The table below covers 10 crystals of three elements. The density and volume per atom in it were calculated with r2SCAN, using VASP. The mean atomic mass isn't something we calculated. It follows directly from the formula.

```
crystal    structure  density (g/cm³)  mean atomic mass (u)  volume per atom (Å³)
SrCa3Pb12      Im-3m              9.2                   168                 30.27
ZrHfO4          P2_1              8.0                    56                 11.60
VGe2B           P3m1              5.6                    52                 15.29
GaIn3P4        I-43m              5.6                    67                 20.04
ZrSnSe4         Cmmm              5.4                    88                 27.09
SiGe9Sn2          Cm              5.2                    77                 24.42
Al5InN6         C2/m              5.1                    28                  9.06
Al9CoNi5          R3              4.9                    40                 13.46
Zn2PCl         P-6m2              4.0                    49                 20.24
Mg2CdH6        Fm-3m              3.3                    19                  9.31
```

So mean atomic mass and volume per atom tend to rise together, and a higher mean atomic mass generally means a larger volume per atom. Not every crystal fits, though. ZrHfO4 has a mean atomic mass of 56 u against 49 u for Zn2PCl, but its volume per atom, at 11.60 Å³, is smaller than the 20.24 Å³ of Zn2PCl. For volume per atom, the two ends are SrCa3Pb12 at 30.27 Å³ and Al5InN6 at 9.06 Å³.